**Films with (110) faces that contain sulfur: electron affinity, band gap and ionisation energy**

For each of 8 films with (110) faces that contain sulfur, the table gives the electron affinity, band gap and ionisation energy as calculated with PBE in CP2K. The structures used had previously been relaxed with PBEsol.

```
crystal           crystal structure                    film  electron affinity (eV)  band gap (eV)  ionisation energy (eV)
Pb5TeS4(110)                   I4/m                   6.7 Å                   3.370           0.79                    4.16
CuBS2(110)                    I-42d                   7.0 Å                   3.907           1.44                    5.35
CsRbPt3S4(110)                 Fmm2                   5.5 Å                   3.067           0.27                    3.34
Cs2Pt3Se2S2(110)               Fmm2                   5.6 Å                   3.061           0.26                    3.32
HfSnS4(110)                    Imma                  10.3 Å                   5.083           1.14                    6.23
ZnS(110)                zinc blende                  17.1 Å                   3.677           2.35                    6.03
SnSeS(110)                        –   8 Å, S at the surface                   5.226           0.69                    5.91
Sn3TeSe3S2(110)                   –  8 Å, Te at the surface                   5.062           0.39                    5.45
```

There is a general tendency for a larger band gap to be accompanied by a higher ionisation energy. Compare Pb5TeS4(110) with Sn3TeSe3S2(110): the band gap is 0.79 eV for Pb5TeS4(110) and 0.39 eV for Sn3TeSe3S2(110), so larger for Pb5TeS4(110), whereas the ionisation energy of Pb5TeS4(110), 4.16 eV, is lower than that of Sn3TeSe3S2(110), 5.45 eV. The comparison of CuBS2(110) with SnSeS(110) gives a further exception. The band gap is 1.44 eV for CuBS2(110) and 0.69 eV for SnSeS(110), so CuBS2(110) has the larger band gap, yet its ionisation energy of 5.35 eV is lower than the value of 5.91 eV for SnSeS(110). For the 3 crystals that contain selenium, the band gap averages 0.45 eV. The remaining entries average 1.20 eV. The band gap ranges from 0.26 eV for Cs2Pt3Se2S2(110) to 2.35 eV for ZnS(110).